### Mean nearest-neighbour distance and density of crystals with the cubic Laves structure

In this experiment 13 crystals with the cubic Laves structure were calculated with MACE-MPA-0 in MACE, and their mean nearest-neighbour distance and density are set out below.

| crystal | mean nearest-neighbour distance (Å) | density (g/cm³) |
|---|---|---|
| Au2Bi | 3.03 | 15.0 |
| ScIr2 | 2.76 | 14.2 |
| TaCo2 | 2.52 | 13.0 |
| ThFe2 | 2.76 | 11.4 |
| LuCo2 | 2.65 | 10.9 |
| HfZn2 | 2.74 | 10.4 |
| SrRh2 | 2.91 | 8.3 |
| CsBi2 | 3.66 | 7.8 |
| YNi2 | 2.69 | 7.4 |
| TiCr2 | 2.57 | 6.2 |
| Mg2Hf | 3.00 | 5.9 |
| MgCu2 | 2.63 | 5.8 |
| Li2Mg | 2.92 | 1.1 |

Between mean nearest-neighbour distance and density the table reveals no consistent trend. The mean nearest-neighbour distance hardly separates Au2Bi (3.03 Å) from Mg2Hf (3.00 Å), yet the density does, at 15.0 g/cm³ and 5.9 g/cm³. Of the crystals in the table, CsBi2 has the largest mean nearest-neighbour distance, at 3.66 Å, and TaCo2 the smallest, at 2.52 Å.